We calculated the band gaps of 10 crystals of space group P6_222 with HSEsol in VASP and give the results in the table. Structural relaxation was done first, with PBEsol, and the calculations here were run on the resulting structures. The mean atomic mass is not a calculated result. It follows directly from the formula.

```
crystal  band gap (eV)  mean atomic mass (u)
WSi2             0.487                    80
SiO2             7.350                    20
SiSe2            1.857                    62
CrSi2            1.361                    36
SnO2             3.614                    50
GeO2             5.132                    35
SiS2             3.135                    31
CO2              8.419                    15
TiO2             5.015                    27
MoSi2            0.548                    51
```

The largest band gap in the set belongs to CO2 at 8.419 eV, the smallest to WSi2 at 0.487 eV. On the whole, the mean atomic mass falls as the band gap rises: where the band gap is larger, the mean atomic mass tends to be lower.

Compare SiSe2 and CrSi2: the band gap is 1.857 eV for SiSe2 and 1.361 eV for CrSi2, while the mean atomic mass is 62 u and 36 u. So here the larger band gap goes with the higher mean atomic mass. For CrSi2 1.361 eV, MoSi2 0.548 eV, WSi2 0.487 eV, where one element moves down its group, the band gap goes down at each step. The 5 crystals that contain oxygen have a mean band gap of 5.906 eV, the others one of 1.478 eV.